**Table of volume per atom and density for elemental crystals**

Listed here are 15 elemental crystals with their volume per atom and density, as calculated with PBEsol in the unnamed plane-wave code.

| crystal | structure | volume per atom (Å³) | density (g/cm³) |
|---|---|---|---|
| K | P6_3/mmc | 71.3 | 0.91 |
| Cs | fcc | 108.8 | 2.03 |
| Cl | Cmce | 26.9 | 2.19 |
| S | I4/mmm | 18.9 | 2.81 |
| Cl | Pm-3n | 18.9 | 3.12 |
| Sb | I4_132 | 63.6 | 3.18 |
| Ti | I4/mmm | 16.5 | 4.81 |
| I | I4/mmm | 37.7 | 5.59 |
| Sn | diamond | 35.0 | 5.64 |
| Ge | R-3 | 20.5 | 5.88 |
| Fe | P6_3/mmc | 12.3 | 7.56 |
| Cr | Pm-3n | 11.3 | 7.64 |
| Co | P6_3/mmc | 10.4 | 9.40 |
| Pd | bcc | 14.7 | 12.05 |
| W | hcp | 16.1 | 19.00 |

Where one crystal has a larger volume per atom than another, its density is usually lower. The density of I is higher than that of S (5.59 g/cm³ against 2.81 g/cm³), even though I has the larger volume per atom (37.7 Å³ against 18.9 Å³).

I has more volume per atom than S and is still denser. The reason is the mean atomic mass, 126.9 u for I against 32.1 u for S. The volume per atom ranges from 10.4 Å³ for Co to 108.8 Å³ for Cs.